In this section I turn to 6 crystals of four elements. Their density, volume per atom and formation energy, as listed below, come from calculations with PBE that I carried out in Quantum ESPRESSO.

| crystal | structure | density (g/cm³) | volume per atom (Å³) | formation energy (eV/atom) |
|---|---|---|---|---|
| Ti2Ta3NbC6 | C2 | 10.213 | 10.888 | -0.78 |
| BaHf2PbO6 | P4/mmm | 9.018 | 14.685 | -2.95 |
| ZrHfNb2N4 | Pmc2_1 | 9.413 | 11.281 | -1.39 |
| ZnCdGeS4 | Imma | 4.307 | 20.854 | -0.39 |
| Ba2SnPbO6 | P4/mmm | 7.404 | 15.621 | -1.88 |
| TiIn2MoO6 | P4/mmm | 6.241 | 12.491 | -1.78 |

No crystal in the table exceeds ZnCdGeS4 in volume per atom (20.854 Å³), and none falls below Ti2Ta3NbC6 (10.888 Å³). I find that density and volume per atom tend to move in opposite directions: where the density is higher, the volume per atom is usually smaller. A counterexample: BaHf2PbO6 (density 9.018 g/cm³, volume per atom 14.685 Å³) and TiIn2MoO6 (density 6.241 g/cm³, volume per atom 12.491 Å³). The density of BaHf2PbO6 is higher, yet its volume per atom is larger. Comparing BaHf2PbO6 with TiIn2MoO6, the larger volume per atom of BaHf2PbO6 is outweighed by its heavier atoms. With a mean atomic mass of 80 u against 47 u, BaHf2PbO6 ends up as the denser crystal.